The table lists the densities of states near the Fermi level of 11 crystals that contain ruthenium, calculated with rSCAN in Quantum ESPRESSO. Before these calculations, the structures had been relaxed with r2SCAN. The mean atomic mass is not a calculated result. It follows from the formula.

```
crystal,mean atomic mass (u),DOS within 0.2 eV of the Fermi level (states/eV per atom)
RuMo2Si6 (P-3m1),51.28,0.51
TiAlNiRu (P4mm),58.65,0.34
RuSi (CsCl type),64.58,0.11
RuSi (NiAs type),64.58,0.47
Ir2RuSi6 (P-3m1),72.67,0.45
TaAlNiRu (P4mm),91.92,0.81
RuMo (WC type),98.51,0.84
Ru3Mo2 (P-3m1),99.02,0.94
Ru3Mo2 (P3m1),99.02,0.88
TaCo2Ru (P4/mmm),99.97,0.95
PtIrRuW (Pmm2),168.05,0.80
```

The mean atomic mass tends to be higher where the density of states near the Fermi level is higher. Counterexample: RuMo2Si6 and RuSi (CsCl type). Density of states near the Fermi level: 0.51 states/eV per atom and 0.11 states/eV per atom. Mean atomic mass: 51.28 u and 64.58 u. So RuMo2Si6 has the higher density of states near the Fermi level and yet the lower mean atomic mass. TaAlNiRu and PtIrRuW have nearly the same density of states near the Fermi level (0.81 states/eV per atom and 0.80 states/eV per atom) but clearly different mean atomic masses: 91.92 u and 168.05 u.